I've put the Young's modulus, elastic constant C13 and elastic constant C44 of 17 crystals that contain phosphorus into the table below. The figures come from PBE calculations run in VASP.

| crystal | structure | Young's modulus (GPa) | C13 (GPa) | C44 (GPa) |
|---|---|---|---|---|
| B4AsPN2 | P3m1 | 329 | 62.21 | 140 |
| B4P3N | R3m | 321 | 52.41 | 146 |
| B4Sb2AsP | P-42m | 241 | 62.46 | 120 |
| Al3P2N | P3m1 | 124 | 53.84 | 44 |
| Ga3AsP2 | P3m1 | 116 | 30.88 | 42 |
| Ga2AsP | P3m1 | 110 | 26.63 | 37 |
| Al3As2P | I-4m2 | 106 | 52.86 | 54 |
| Hf2Si2PI | P4mm | 105 | 27.67 | 34 |
| Al2InAsP2 | P3m1 | 96 | 35.92 | 33 |
| Al5SbAs3P | R3m | 96 | 32.45 | 33 |
| Al4SbAs2P | P-42m | 95 | 47.39 | 48 |
| Sc2PBrCl2 | P4/mmm | 85 | 11.87 | 18 |
| AlIn2As2P | I-4m2 | 81 | 43.80 | 41 |
| BaZnPF | P4/nmm | 76 | 35.54 | 31 |
| Hf2P2S | P-3m1 | 73 | 47.07 | 40 |
| InAgPCl | P3m1 | 44 | 25.48 | 12 |
| Mg2PCl | R3m | 30 | 12.98 | 9 |

Of all the crystals here, B4AsPN2 has the highest Young's modulus (329 GPa) and Mg2PCl the lowest (30 GPa). The table suggests that the Young's modulus tends to be higher in crystals whose elastic constant C44 is higher, at least as a rule. Take Al4SbAs2P and Ga2AsP, which do not fit: the elastic constant C44 of Al4SbAs2P is higher (48 GPa, against 37 GPa for Ga2AsP), whilst its Young's modulus is lower (95 GPa, against 110 GPa). Comparing AlIn2As2P with Al2InAsP2 turns up another exception. The elastic constant C44 of AlIn2As2P is higher at 41 GPa, against 33 GPa for Al2InAsP2, whereas its Young's modulus is lower, at 81 GPa against 96 GPa.